Below are 10 crystals that contain gold. For each one, the table gives minimum optical phonon frequency, elastic constant C11 and volume per atom. The values come from PET-MAD-S 1.6 calculations in UPET.

| crystal | structure | min. optical phonon at Γ (cm⁻¹) | C11 (GPa) | volume per atom (Å³) |
|---|---|---|---|---|
| K2AuAsCl6 | Fm-3m | −37.76 | 32 | 26.862 |
| MgAgAuSn | F-43m | 46.88 | 55 | 19.214 |
| Cu2AuBi | F-43m | 47.12 | 85 | 17.915 |
| Cs2AuF4 | I4/mmm | 51.02 | 34 | 21.871 |
| InAgAuSn | P3m1 | 66.65 | 74 | 22.871 |
| AlCuAu2 | I-4m2 | 78.85 | 161 | 15.235 |
| Ca2AuN | R3m | 82.58 | 103 | 20.107 |
| CuAuPt2 | Heusler | 93.86 | 137 | 15.235 |
| InAuPd | half-Heusler | 110.22 | 98 | 20.759 |
| AlCu2Au | F-43m | 112.54 | 134 | 13.689 |

The largest volume per atom in the table belongs to K2AuAsCl6. The smallest belongs to AlCu2Au. There is a tendency here. A larger volume per atom mostly means a lower elastic constant C11.

Ca2AuN and Cu2AuBi are one exception. The volume per atom of Ca2AuN is larger (20.107 Å³ against 17.915 Å³). But its elastic constant C11 is higher (103 GPa against 85 GPa). Group the crystals. 4 of them contain copper, with a mean volume per atom of 15.518 Å³. The others give a mean of 21.947 Å³. Look for negative values in the phonon table. Each one is an imaginary frequency. Where one appears, the structure is not stable in this form.